Minimum direct gaps of crystals with the rock-salt structure

The table lists the minimum direct gaps of 6 crystals with the rock-salt structure, calculated with PBEsol+SOC in Elk 10.4.9. Before these calculations, PBEsol relaxes the crystal structures. We obtain the mean atomic mass from the formula, not from the calculations.

```json
[
  {"crystal": "NaI", "mean atomic mass (u)": 74.9, "minimum direct gap (eV)": 3.26},
  {"crystal": "BaS", "mean atomic mass (u)": 84.7, "minimum direct gap (eV)": 2.03},
  {"crystal": "MgS", "mean atomic mass (u)": 28.2, "minimum direct gap (eV)": 3.68},
  {"crystal": "NaBr", "mean atomic mass (u)": 51.4, "minimum direct gap (eV)": 3.91},
  {"crystal": "SnSe", "mean atomic mass (u)": 98.8, "minimum direct gap (eV)": 0.21},
  {"crystal": "NaCl", "mean atomic mass (u)": 29.2, "minimum direct gap (eV)": 4.98}
]
```

The table shows a tendency for the mean atomic mass to decrease as the minimum direct gap increases. NaBr and MgS go against this tendency: NaBr has the larger minimum direct gap (3.91 eV against 3.68 eV), yet its mean atomic mass is higher (51.4 u against 28.2 u). The minimum direct gap peaks at 4.98 eV for NaCl and bottoms out at 0.21 eV for SnSe.